We calculate the formation energy and reflectance at 589 nm of 11 crystals that contain aluminium. We use PBEsol and run the calculations in GPAW. The table below shows the results. No calculation gives the mean atomic mass. We take it from the formula.

```
crystal        structure  mean atomic mass (u)  formation energy (eV/atom)  reflectance at 589 nm (%)
Li8Al3GaRh4        P-43m                    39                       -0.45                         69
AlCuS2             I-42d                    39                       -0.84                         25
Al3Fe5              Cmmm                    45                       -0.26                         53
AlGa2Ag3S6          P31m                    57                       -0.53                         35
TiAlCu6             Pmm2                    57                       -0.13                         55
Al3GaTe2Se2S2         P1                    63                       -0.70                         26
Al2Mo3            P4/mbm                    68                        0.05                         47
AlGa3Te2Se2S2         P1                    71                       -0.59                         30
AlAgSe2            I-42d                    73                       -0.57                         26
AlCuTe2              R3m                    86                       -0.23                         33
AlGaAu2Se4           I-4                   101                       -0.37                         34
```

As a rule, a higher reflectance at 589 nm comes with a higher formation energy. The rule is a tendency, not a law. An exception is Li8Al3GaRh4 against Al2Mo3. Its reflectance at 589 nm is higher (69 % against 47 %), yet its formation energy is lower (-0.45 eV/atom against 0.05 eV/atom). AlGa2Ag3S6 and AlCuTe2 give one more counterexample. Here AlGa2Ag3S6 has the higher reflectance at 589 nm: 35 % versus 33 %. But the formation energy of AlGa2Ag3S6 is -0.53 eV/atom, and that value is lower than the -0.23 eV/atom of AlCuTe2. The reflectance at 589 nm of Li8Al3GaRh4 is 69 %. This is the highest value here. The lowest value belongs to AlCuS2, at 25 %.